This table holds mean nearest-neighbour distance, ionisation energy and minimum direct gap of 8 films that contain antimony, each computed with PBEsol using the unnamed code.

```
crystal	crystal structure	film	mean nearest-neighbour distance (Å)	ionisation energy (eV)	minimum direct gap (eV)
K5Ba2Sb3(100)	I4/mmm	11.6 Å	3.465	2.55	0.420
In6SbAs3P2(10-10)	P31m	19.3 Å	2.586	4.88	0.536
In2SbAs(11-20)	R3m	11.2 Å	2.693	4.69	0.551
SrZn2Sb2(11-20)	P-3m1	6.7 Å	2.765	3.78	0.641
K2BiSbTe4(010)	C2/m	11.2 Å	3.103	4.37	0.924
Mg2SbN3(100)	Cmc2_1	5.1 Å	1.995	4.72	1.298
AlGaIn2Sb4(11-20)	P3m1	4.5 Å	2.671	5.14	1.367
Ga3Sb2As(110)	Cmc2_1	4.1 Å	2.474	5.30	1.668
```

- Crystals with a higher ionisation energy mostly have a larger minimum direct gap.
- In6SbAs3P2(10-10) and K2BiSbTe4(010) run against this: In6SbAs3P2(10-10) has the higher ionisation energy (4.88 eV against 4.37 eV), yet its minimum direct gap is smaller, 0.536 eV against 0.924 eV.
- Of all entries, Ga3Sb2As(110) has the largest minimum direct gap at 1.668 eV, while K5Ba2Sb3(100) has the smallest at 0.420 eV.